Computed electron affinity and surface energy for a set of films with (11-20) faces

Listed below are 19 films with (11-20) faces together with their electron affinity and surface energy. Each value comes from a calculation with r2SCAN in the unnamed plane-wave code.

```
crystal             crystal structure    film  electron affinity (eV)  surface energy (J/m²)
Al4Sb3As(11-20)                   R3m   6.4 Å                     4.9                   0.69
Al3As2P(11-20)                   P3m1   9.9 Å                     4.5                   0.90
Sc2BiP(11-20)                P6_3/mmc   5.7 Å                     4.2                   1.21
Cd5SeS4(11-20)                    R3m   8.5 Å                     4.2                   0.42
Cd2Hg2Te3Se(11-20)                R3m   9.3 Å                     4.2                   0.19
CsIBr2(11-20)                    R-3m   6.4 Å                     4.1                   0.07
Ga2BiSb(11-20)                    R3m  11.2 Å                     4.1                   0.47
TiO2(11-20)                    P6_222  12.4 Å                     4.0                   0.75
MgGaInO4(11-20)                   R3m   5.0 Å                     3.9                   1.39
Al3InN4(11-20)                   P3m1   6.4 Å                     3.7                   1.86
MgCdS2(11-20)                    P3m1  10.2 Å                     3.6                   0.53
ZnCdTe2(11-20)                   P3m1   8.8 Å                     3.4                   0.22
Pb5Te2Se2S(11-20)                 R3m   4.4 Å                     3.2                   0.21
MgZn2Cd2Te5(11-20)                R3m   4.5 Å                     3.0                   0.24
Mg2ZnO3(11-20)                  P-3m1   9.0 Å                     2.9                   2.18
SrCuAs(11-20)                P6_3/mmc   8.4 Å                     2.7                   0.94
MgO(11-20)                   wurtzite   5.0 Å                     2.2                   1.57
Y2ScAlO6(11-20)                 P-6m2   7.1 Å                     1.6                   1.18
KCaCO3F(11-20)                  P-6m2  10.3 Å                     1.3                   0.53
```

Knowing the electron affinity of a crystal in this table says little about its surface energy. Of the crystals in the table, Al4Sb3As(11-20) has the largest electron affinity, at 4.9 eV, and KCaCO3F(11-20) has the smallest, at 1.3 eV. The mean electron affinity is 2.6 eV for the 6 crystals that contain oxygen, and 3.8 eV for all the others.